Debye temperature and bulk modulus of crystals of space group Fmm2

This table gives Debye temperature and bulk modulus for 13 crystals of space group Fmm2. They were computed in the unnamed plane-wave code at the PBEsol level.

```
crystal       elastic Debye temperature (K)  bulk modulus (GPa)
Si2GeSn                               317.6                64.2
Ga2Ag2TeSe3                           196.8                55.9
Al3BAs2P2                             498.6                92.4
Nb4C3N                                646.8               298.5
Si3Sn                                 366.3                69.2
SiGe4Sn3C8                            625.9               167.6
BaCuGe3                               305.2                70.1
Cs2PtH3F3                             149.0                17.0
GaCd2AgSe2S2                          212.8                60.3
AlGaIn2As2P2                          318.4                68.9
Co2SnPb3                              228.0                94.8
In2Ag2TeSe3                           169.5                51.3
In2Ag2Te3Se                           162.2                46.8
```

The highest bulk modulus in the table belongs to Nb4C3N, at 298.5 GPa, and the lowest to Cs2PtH3F3, at 17.0 GPa. Crystals with a higher Debye temperature mostly have a higher bulk modulus as well. Si3Sn and Co2SnPb3 go against this tendency. The Debye temperature of Si3Sn is higher (366.3 K against 228.0 K), yet its bulk modulus is lower: 69.2 GPa against 94.8 GPa.